The minimum direct gap, electron affinity and ionisation energy listed here for 12 films with (010) faces are calculated values. We obtained them with PBEsol in Quantum ESPRESSO 7.5.

```
crystal          crystal structure              film  minimum direct gap (eV)  electron affinity (eV)  ionisation energy (eV)
SiGe3(010)                    Imm2  19.6 Å, H-capped                      0.2                     3.9                    4.15
Si3Ge(010)                    Imm2  12.8 Å, H-capped                      0.6                     3.9                    4.41
Bi4Te3S3(010)                   Cm             4.2 Å                      1.4                     3.5                    4.86
Al5SbAs2P2(010)               Imm2             4.0 Å                      1.2                     3.7                    4.93
AlGa3InAs5(010)               Imm2             8.1 Å                      1.0                     4.1                    4.93
GaIn2As2P(010)                  Cm             6.2 Å                      0.8                     4.7                    5.05
ZnCdO2(010)                 Pmc2_1            12.0 Å                      0.4                     5.2                    5.63
Cd2SeS(010)                 Pmc2_1            21.9 Å                      0.9                     4.8                    5.69
Zn2SeS(010)                     Cm             9.7 Å                      2.2                     3.7                    5.87
MgCd3Se2S2(010)                 Cm            10.5 Å                      1.7                     4.3                    5.95
MgZnCd2S4(010)                  Cm            10.0 Å                      2.2                     4.0                    6.15
V2CdO6(010)                   C2/m             3.5 Å                      2.5                     5.2                    7.65
```

As a rule, the minimum direct gap is larger where the ionisation energy is higher. This is a tendency, not a strict law. ZnCdO2(010) and Bi4Te3S3(010) are an example where the tendency fails: the ionisation energy of ZnCdO2(010) is higher (5.63 eV against 4.86 eV), and still its minimum direct gap, 0.4 eV, is smaller than the 1.4 eV found for Bi4Te3S3(010). The minimum direct gap ranges from 0.2 eV for SiGe3(010) to 2.5 eV for V2CdO6(010).